## Properties of crystals that contain manganese: volume per atom, net spin moment per atom and formation energy

Calculations with PBE+U in VASP 6.6.1 supplied the volume per atom, net spin moment per atom and formation energy shown below for 9 crystals that contain manganese. The mean atomic mass is not a calculated result but follows directly from the formula.

| crystal | volume per atom (Å³) | net moment per atom (μB) | mean atomic mass (u) | formation energy (eV/atom) |
|---|---|---|---|---|
| NbMnPb2O6 (P2_1/m) | 13.49 | 0.40 | 65.8 | -2.149 |
| SrMnF5 (P2_12_12_1) | 15.25 | 0.57 | 33.9 | -3.423 |
| MnSiO3 (C2/c) | 12.11 | 0.00 | 26.2 | -2.784 |
| K2VMnF8 (P2/c) | 15.31 | 0.50 | 28.0 | -3.084 |
| K2MnCrF7 (Imma) | 15.70 | 0.73 | 28.9 | -3.106 |
| TiVMn2O6 (P-1) | 10.54 | 0.00 | 30.5 | -2.587 |
| K2MnP2O7 (P-42_1m) | 15.98 | 0.00 | 25.6 | -2.657 |
| MnAgRhF6 (P4_2nm) | 14.49 | 0.00 | 42.2 | -2.087 |
| TaMnF7 (P2_1/m) | 13.79 | 0.56 | 41.0 | -3.378 |

The 4 crystals that contain oxygen have a mean net spin moment per atom of 0.10 μB, against 0.47 μB for the others. A larger net spin moment per atom generally goes with a lower formation energy in this table, with some exceptions. One exception is NbMnPb2O6: its net spin moment per atom of 0.40 μB is larger than the 0.00 μB of MnSiO3, but its formation energy, -2.149 eV/atom, is higher than that of MnSiO3, -2.784 eV/atom.